**Calculated distance to the site's neighbours, substitution energy and change in volume per atom of point defects in crystals that contain germanium**

For 17 point defects in crystals that contain germanium, I calculated the distance to the site's neighbours, substitution energy and change in volume per atom with r2SCAN in VASP. The results are in the table below.

| crystal | crystal structure | defect | mean distance to neighbours (Å) | substitution energy (eV) | change in volume (%) |
|---|---|---|---|---|---|
| SiGe5C6 | P31m | P-doped, cell of 36 atoms | 2.229 | 2.540 | 3.449 |
| GeSn | P3m1 | Pb-doped, cell of 24 atoms | 2.831 | 0.462 | 2.626 |
| Ge3As4 | I-43d | Ce-doped, cell of 28 atoms | 2.884 | −2.253 | 2.080 |
| SiGe3 | P3m1 | Sb-doped, cell of 36 atoms | 2.615 | 1.012 | 1.685 |
| Si9Ge | R3m | P-doped, cell of 30 atoms | 2.371 | 0.477 | −0.659 |
| Cr3Ge2 | P-6m2 | Ga-doped, cell of 30 atoms | 2.355 | 0.071 | 0.033 |
| Zn4Si3GeN8 | P1 | O-doped, cell of 32 atoms | 1.733 | 0.095 | 1.641 |
| Ge3Sn3N8 | R-3m | Bi-doped, cell of 28 atoms | 2.263 | 3.505 | 2.547 |
| CuAgHgGeTe4 | I-4 | Sb-doped, cell of 32 atoms | 2.862 | 0.615 | 1.917 |
| Ge3Sn2C | P3m1 | B-doped, cell of 24 atoms | 2.060 | −1.310 | 0.095 |
| Ge2PbC3 | P3m1 | Sn-doped, cell of 24 atoms | 2.189 | 0.382 | 2.643 |
| MnGeO3 | R-3 | Sn-doped, cell of 40 atoms | 2.058 | 0.398 | 1.977 |
| Si4GeC3 | P-43m | As-doped, cell of 32 atoms | 2.239 | −1.429 | −0.633 |
| Si2GeSn | Pmm2 | In-doped, cell of 24 atoms | 2.734 | 0.572 | 1.969 |
| Si3Ge3C2 | P3m1 | Al-doped, cell of 32 atoms | 2.330 | 0.505 | −0.069 |
| Ge4Te3Se | Cm | Sb-doped, cell of 24 atoms | 2.932 | 0.580 | −1.452 |
| Si4GeSn | P3m1 | Mg-doped, cell of 36 atoms | 2.536 | 1.105 | −0.485 |

In this table, the distance to the site's neighbours and the substitution energy do not appear to be related in any clear way. The substitution energy ranges from −2.253 eV for Ce-doped Ge3As4 to 3.505 eV for Bi-doped Ge3Sn3N8. P-doped SiGe5C6 and As-doped Si4GeC3 have nearly the same distance to the site's neighbours (2.229 Å and 2.239 Å) but clearly different values of substitution energy (2.540 eV and −1.429 eV).

The defects are neutral, and their energies refer to atoms exchanged with the pure elements.